### The isotopically pure lattice thermal conductivity at 300 K, formation energy and density of crystals that contain antimony from calculation

Listed below are the isotopically pure lattice thermal conductivity at 300 K, formation energy and density of 8 crystals that contain antimony. All values were calculated with PBEsol in GPAW.

| crystal | lattice thermal conductivity at 300 K, single isotopes (W/(m K)) | formation energy (eV/atom) | density (g/cm³) |
|---|---|---|---|
| NaBeSb (P6_3/mmc) | 6.51 | -0.1767 | 3.77 |
| B3SbAsP (Imm2) | 222.59 | 0.0491 | 5.08 |
| B3SbP2 (Imm2) | 156.68 | -0.1102 | 4.48 |
| LiBeSb (P6_3mc) | 11.52 | -0.2783 | 4.60 |
| NaLi2Sb (Heusler) | 3.72 | -0.5894 | 3.39 |
| LiMgSb (P6_3mc) | 3.10 | -0.5044 | 3.59 |
| B3SbAs2 (P3m1) | 386.88 | 0.1551 | 5.62 |
| Li6BiSb (Pmmn) | 1.66 | -0.6069 | 4.32 |

In the table, the highest isotopically pure lattice thermal conductivity at 300 K belongs to B3SbAs2 (386.88 W/(m K)) and the lowest isotopically pure lattice thermal conductivity at 300 K to Li6BiSb (1.66 W/(m K)). Where the isotopically pure lattice thermal conductivity at 300 K is higher, the formation energy is mostly higher as well. Against this tendency, LiBeSb has a higher isotopically pure lattice thermal conductivity at 300 K than NaBeSb (11.52 W/(m K) and 6.51 W/(m K)) and still a lower formation energy (-0.2783 eV/atom and -0.1767 eV/atom).